Calculated electron affinity, minimum direct gap and ionisation energy for sheets that contain sulfur

Listed here are 9 sheets that contain sulfur with their electron affinity, minimum direct gap and ionisation energy. These are calculated values, obtained with LDA in ABINIT, not measurements. Before these calculations, the structures had been relaxed with another method, PBE+D3(BJ).

```
crystal	form	electron affinity (eV)	minimum direct gap (eV)	ionisation energy (eV)
GeS2	3 layers	4.810	1.226	5.8
SnS2	single layer	5.540	1.657	6.9
WMo2S6	single layer	4.372	1.715	6.1
WMoS4	single layer	4.266	1.783	6.0
MoS2	turned 180°, S over Mo	4.494	1.749	5.6
WSeS	2 layers	4.533	1.726	5.8
WS2	2 layers	4.202	1.861	5.5
PtSnS4	3 layers	5.173	1.237	6.1
GaS	2 layers	4.248	1.893	6.1
```

Broadly, the minimum direct gap moves against the electron affinity: a larger electron affinity mostly goes with a smaller minimum direct gap. Compare SnS2 with GeS2: the electron affinity of SnS2 is larger (5.540 eV against 4.810 eV), while its minimum direct gap is larger (1.657 eV against 1.226 eV). This runs against the tendency. A mean electron affinity of 4.343 eV is found for the 4 crystals that contain tungsten, against 4.853 eV for all other crystals in the table.